### Crystals of space group R-3m that contain oxygen and their density and minimum optical phonon frequency

Below are 6 crystals of space group R-3m that contain oxygen. Their density and minimum optical phonon frequency were calculated with MACE-MPA-0. The program was MACE 0.3.16.

```
crystal     density (g/cm³)  min. optical phonon at Γ (cm⁻¹)
Mg4CuO5                 4.1                           −59.27
FeRuBi2O6               8.2                          −210.54
CuRhO2                  6.7                           119.42
NiAuO2                 10.0                           113.30
KInO2                   4.4                          −115.76
Ca2Ga2HgO6              4.6                          −201.10
```

Compare the minimum optical phonon frequency with the density. No clear pattern appears. No crystal in the table has a density above that of NiAuO2, which is 10.0 g/cm³. No crystal has one below that of Mg4CuO5, which is 4.1 g/cm³. Check the phonon table for negative frequencies. Each one stands for an imaginary frequency. Their presence means that this form of the structure is not stable.